GPAW 26.7.0 was used to calculate volume per atom and density at the PBE level for 13 crystals that contain selenium, and the table reports the values obtained. Mean atomic mass is listed for reference. It is determined by the formula and not by the calculations.

```
crystal        structure  volume per atom (Å³)  mean atomic mass (u)  density (g/cm³)
Na3CaLaSe4         P-43m                 33.33                 62.65             3.12
SnSe         zinc blende                 38.70                 98.84             4.24
NbVSe5            Pmn2_1                 29.49                 76.96             4.33
Sr4TeSe3           Pm-3m                 33.00                 89.37             4.50
Ba4Se3S            Pm-3m                 36.30                102.29             4.68
Cs2Ni2PdSe4         C2/m                 29.41                 89.50             5.05
NaMo3Se3          P6_3/m                 21.71                 78.25             5.98
Cd6SeS5             C2/m                 21.13                 76.14             5.99
Sn5Te4Se            C2/m                 31.62                118.29             6.21
Ag8SnSe6          Pmn2_1                 24.04                 97.03             6.70
PdSe              P4_2/m                 20.51                 92.70             7.51
Pb4SeS3             Pmmm                 27.73                125.49             7.51
HgPbSe2             R-3m                 27.03                141.43             8.69
```

The largest volume per atom in the table belongs to SnSe (38.70 Å³), the smallest to PdSe (20.51 Å³). A larger volume per atom is mostly accompanied by a lower density. Compare Pb4SeS3 (volume per atom 27.73 Å³, density 7.51 g/cm³) with Cd6SeS5 (volume per atom 21.13 Å³, density 5.99 g/cm³). Here the crystal with the larger volume per atom has the higher density. The higher density of Pb4SeS3, relative to Cd6SeS5, is explained by mass alone. Its atoms weigh 125.49 u on average against 76.14 u, which more than compensates for the larger volume per atom of Pb4SeS3.

As usual for PBE, volumes are expected to be slightly larger, and densities slightly lower, than measured values.